## Silicon-doped crystals that contain tellurium: change in volume per atom and substitution energy

The table below lists the change in volume per atom and substitution energy of 10 silicon-doped crystals that contain tellurium. All values were calculated with r2SCAN in the unnamed plane-wave code.

| crystal | crystal structure | defect | change in volume (%) | substitution energy (eV) |
|---|---|---|---|---|
| CdTe | wurtzite | Si-doped, cell of 36 atoms | -1.5 | 3.742 |
| Mg2InAgTe4 | I-42m | Si-doped, cell of 32 atoms | -1.0 | 2.170 |
| InCuTe2 | I-42d | Si-doped, cell of 32 atoms | -0.9 | 2.025 |
| HgTe | zinc blende | Si-doped, cell of 54 atoms | -1.3 | 1.941 |
| Ga2Te3 | I4_1md | Si-doped, cell of 30 atoms | -0.4 | 1.765 |
| In3AgP2Te2 | P-4m2 | Si-doped, cell of 32 atoms | 0.2 | 1.309 |
| GaInTe2 | I4/mcm | Si-doped, cell of 32 atoms | 0.5 | 1.285 |
| Al2TeC | R3m | Si-doped, cell of 64 atoms | -0.6 | 1.234 |
| GaTe | rock salt | Si-doped, cell of 54 atoms | -0.1 | 1.075 |
| ZnAg2GeTe4 | I-4 | Si-doped, cell of 32 atoms | -0.5 | -0.089 |

The substitution energy spans a range from -0.089 eV for Si-doped ZnAg2GeTe4 up to 3.742 eV for Si-doped CdTe. These are the lowest and highest values in the table. There is a tendency in the table: where the substitution energy is higher, the change in volume per atom is usually smaller. It is a tendency, not a strict law, so some crystals may not follow it. Si-doped In3AgP2Te2 does not follow this pattern. Its substitution energy of 1.309 eV is higher than the -0.089 eV of Si-doped ZnAg2GeTe4, yet its change in volume per atom, 0.2 %, is larger than that of Si-doped ZnAg2GeTe4 (-0.5 %). Each defect is neutral, and its energy is counted for atoms exchanged with the pure elements.